Here are mean nearest-neighbour distance and band gap for 12 crystals of space group F-43m that contain oxygen. None of these are measured. They were calculated with PBEsol in SIESTA 5.4.2.

| crystal | mean nearest-neighbour distance (Å) | band gap (eV) |
|---|---|---|
| TiSnO4 | 1.8226 | 3.63 |
| ZnSeO4 | 1.9051 | 0.00 |
| SrSeO4 | 1.9146 | 2.66 |
| MgAl4CdO8 | 1.9512 | 3.53 |
| LiHfTiBiO6 | 2.1126 | 1.14 |
| NaHfTiBiO6 | 2.1179 | 1.12 |
| SrLaNbZnO6 | 2.1385 | 2.66 |
| NaCaHfNbO6 | 2.1500 | 2.38 |
| BaTiSnPbO6 | 2.1518 | 2.71 |
| KCaHfNbO6 | 2.1592 | 2.35 |
| RbCaHfNbO6 | 2.1689 | 2.34 |
| CsCaHfNbO6 | 2.1867 | 2.34 |

CsCaHfNbO6 has the largest mean nearest-neighbour distance, at 2.1867 Å. TiSnO4 has the smallest, at 1.8226 Å. Is mean nearest-neighbour distance related to band gap in this table? Not in any clear way. Consider NaCaHfNbO6 2.1500 Å, KCaHfNbO6 2.1592 Å, RbCaHfNbO6 2.1689 Å, CsCaHfNbO6 2.1867 Å. Here the mean nearest-neighbour distance increases with each step down the group. Not all of these crystals need to exist in practice. Calculations like these do not settle that, and some are only on paper.